# Calculated estimated Vickers hardness and volume per atom for crystals of three elements

For 19 crystals of three elements, the estimated Vickers hardness and volume per atom were computed at the MACE-MPA-0+D3(BJ) level with MACE. The table gives the results.

| crystal | estimated Vickers hardness (GPa) | volume per atom (Å³) |
|---|---|---|
| Ge2SnN4 (P2_1/m) | 7.1 | 13.8 |
| Si3GeC4 (P-43m) | 22.3 | 10.7 |
| Al5InP6 (P3m1) | 5.9 | 21.1 |
| Ga6As5N (P3m1) | 4.3 | 21.0 |
| Si7SnC8 (Cm) | 21.6 | 11.0 |
| GaInSb2 (P-4m2) | 3.1 | 31.6 |
| SiGe3C4 (P-43m) | 17.6 | 11.7 |
| Al8AsP7 (Cm) | 6.5 | 20.4 |
| GaIn5N6 (P3m1) | 8.2 | 15.1 |
| InAlSb2 (P-4m2) | 3.1 | 31.6 |
| In3SbAs2 (Pm) | 2.7 | 30.6 |
| Ga3InSb4 (P-43m) | 3.4 | 30.2 |
| Ga2SbAs (Pmc2_1) | 4.6 | 25.7 |
| GaB3N4 (P-43m) | 30.5 | 7.1 |
| GaAlAs2 (Pmn2_1) | 5.4 | 22.8 |
| SiSn3C4 (P-43m) | 10.0 | 14.5 |
| Ga2SbP (Pmc2_1) | 5.5 | 24.2 |
| AlBN2 (P3m1) | 20.1 | 8.1 |
| GaInP2 (P3m1) | 4.9 | 23.1 |

The table shows a tendency for the estimated Vickers hardness to drop as the volume per atom rises. Ga2SbP and Ga6As5N go against this tendency. Ga2SbP has the larger volume per atom (24.2 Å³ against 21.0 Å³), yet its estimated Vickers hardness, 5.5 GPa, is higher than that of Ga6As5N, 4.3 GPa. No crystal in the table exceeds the estimated Vickers hardness of GaB3N4, and none falls below that of In3SbAs2.